Scope: 13 crystals of space group R3m. Quantities: elastic constant C12, density and volume per atom. Method: PET-OMAD-S+D3(BJ), run in UPET.

```
crystal     C12 (GPa)  density (g/cm³)  volume per atom (Å³)
SnPbSb2          19.5            6.261                 37.76
TiSi3C4         114.7            3.473                 10.77
Ga3In2P5         50.9            4.569                 21.58
Al7Sb2As5        43.8            4.017                 23.83
Zn7Se3S4         53.4            4.900                 19.92
AlGa4Sb5         36.0            5.496                 27.64
Si4GeC5         115.3            3.888                 10.46
Be3CdSe3S        49.4            4.667                 18.17
Ga7Sb2As5        40.1            5.583                 23.50
Y2Al2In3N7      141.4            6.914                 11.57
In7Sb2As5        38.8            5.813                 29.01
Sc2GaIn2N5      146.3            6.868                 11.11
AlInO3          162.9            5.854                 10.77
```

The extremes of elastic constant C12 are 162.9 GPa for AlInO3 and 19.5 GPa for SnPbSb2. Most crystals with a higher elastic constant C12 show a smaller volume per atom. Y2Al2In3N7 departs from the tendency relative to TiSi3C4: a higher elastic constant C12 (141.4 GPa against 114.7 GPa) with a larger volume per atom (11.57 Å³ against 10.77 Å³). For the 5 crystals that contain antimony, the mean elastic constant C12 is 35.6 GPa, compared with 104.3 GPa for the others. For Al7Sb2As5 43.8 GPa, Ga7Sb2As5 40.1 GPa, In7Sb2As5 38.8 GPa, where one element moves down its group, each step lowers the elastic constant C12.